For 14 crystals that contain gold, net spin moment per atom and degree of spin polarisation near the Fermi level were calculated with PBEsol in Quantum ESPRESSO and are tabulated below. Unlike the other columns, the mean atomic mass follows from the formula alone.

```
crystal        structure  net moment per atom (μB)  mean atomic mass (u)  degree of spin polarisation (%)
FeAuPt2           P4/mmm                      1.02                 160.7                             67.1
MnCoNi5Au           Pmmm                      0.93                  75.5                             36.2
Mn3AuPd2            Cmmm                      2.11                  95.8                             50.5
MnAu5               Cmmm                      0.72                 173.3                             23.7
Al5Co4Au              Cm                      0.14                  56.8                             28.5
MnAuSi      half-Heusler                      1.33                  93.3                             97.5
ZnCo3Au3Pd          P4mm                      0.70                 117.4                             74.5
Co2AuSn            P-6m2                      0.63                 108.4                             63.8
In2CoAu             P3m1                      0.33                 121.4                             66.2
Ni3Au               Pmmm                      0.44                  93.3                             77.3
Mn2AuIr           P4/mmm                      1.73                 124.8                              9.0
MnAu           CsCl type                      2.02                 126.0                             48.7
Fe2Ni3Au3           Pmmm                      1.01                 109.8                             74.6
In4Co3Au            P3m1                      0.52                 104.1                             51.6
```

Sorting by the mean atomic mass gives no clear trend in the degree of spin polarisation near the Fermi level. With 97.5 %, MnAuSi tops the table in degree of spin polarisation near the Fermi level. At the bottom is Mn2AuIr, with 9.0 %.